Minimum direct gaps for a set of crystals of space group P-43m

The values of minimum direct gaps below were calculated, not measured. They cover 11 crystals of space group P-43m and were obtained with LDA in Elk. Structure relaxation was done separately, with PBEsol. The mean atomic mass comes directly from the formula, not from the calculations.

| crystal | mean atomic mass (u) | minimum direct gap (eV) |
|---|---|---|
| Si3Ge4Sn | 61.7 | 0.185 |
| GaIn3P4 | 67.3 | 0.651 |
| TaAu3S4 | 112.5 | 0.917 |
| TaCu3S4 | 62.5 | 2.289 |
| Ga3AlN4 | 36.5 | 2.374 |
| Na3CaYTe4 | 78.7 | 2.416 |
| Na3CaYSe4 | 57.1 | 2.549 |
| Na3CaYS4 | 36.2 | 3.021 |
| InB3N4 | 25.4 | 3.377 |
| ScB3N4 | 16.7 | 3.454 |
| AlB3N4 | 14.4 | 3.483 |

- AlB3N4 has the largest minimum direct gap in the table, at 3.483 eV. Si3Ge4Sn has the smallest, at 0.185 eV.
- Crystals with a larger minimum direct gap mostly have a lower mean atomic mass.
- Na3CaYTe4 and Si3Ge4Sn go against the tendency. The minimum direct gap is larger for Na3CaYTe4, at 2.416 eV against 0.185 eV. Its mean atomic mass is still higher, at 78.7 u against 61.7 u.
- The 3 crystals that contain boron have a mean minimum direct gap of 3.438 eV. The others average 1.800 eV.
- In the series Na3CaYS4 3.021 eV, Na3CaYSe4 2.549 eV, Na3CaYTe4 2.416 eV, one element moves down a group. The minimum direct gap falls at each step.